Table of elastic constant C12, elastic constant C11, maximum zone-centre phonon frequency without LO shift and volume per atom for crystals with the zinc-blende structure

For 17 crystals with the zinc-blende structure, the elastic constant C12, elastic constant C11, maximum zone-centre phonon frequency without LO shift and volume per atom were calculated with PET-OMat-S using UPET 0.3.1, and the results are collected below.

\begin{tabular}{lrrrr}
\hline
crystal & C12 (GPa) & C11 (GPa) & max. phonon at Γ, no LO shift (cm⁻¹) & volume per atom (Å³) \\
\hline
SnPb & 26.4 & 37.6 & 133.63 & 40.21 \\
InSb & 31.2 & 50.1 & 161.37 & 36.50 \\
MgTe & 26.9 & 36.1 & 224.42 & 34.54 \\
InGe & 42.9 & 32.5 & 136.00 & 30.59 \\
GaSb & 31.2 & 74.3 & 211.51 & 30.02 \\
CuI & 36.5 & 48.8 & 123.34 & 27.84 \\
TaGe & 89.0 & 89.6 & 232.31 & 24.94 \\
GaGe & 46.8 & 47.2 & 166.17 & 24.64 \\
GaAs & 40.9 & 95.2 & 252.10 & 23.83 \\
SiGe & 46.1 & 124.9 & 398.70 & 21.95 \\
AlP & 60.2 & 125.8 & 427.26 & 20.89 \\
GaP & 51.5 & 122.1 & 345.73 & 20.87 \\
ZnS & 55.7 & 97.0 & 259.55 & 20.21 \\
CuCl & 48.3 & 59.4 & 135.33 & 19.72 \\
ZnO & 113.7 & 156.9 & 361.60 & 12.40 \\
AlN & 140.4 & 289.7 & 634.51 & 10.66 \\
CoN & 222.1 & 277.3 & 575.42 & 9.59 \\
\hline
\end{tabular}

A larger volume per atom mostly goes with a lower elastic constant C12, though not in every case. TaGe runs against this trend: its volume per atom is larger than that of CuCl (24.94 Å³ against 19.72 Å³), yet its elastic constant C12 is higher (89.0 GPa against 48.3 GPa). In the series GaP 20.87 Å³, GaAs 23.83 Å³, GaSb 30.02 Å³, one element moves down its group, and the volume per atom increases with every step. The volume per atom is largest for SnPb, at 40.21 Å³, and smallest for CoN, at 9.59 Å³.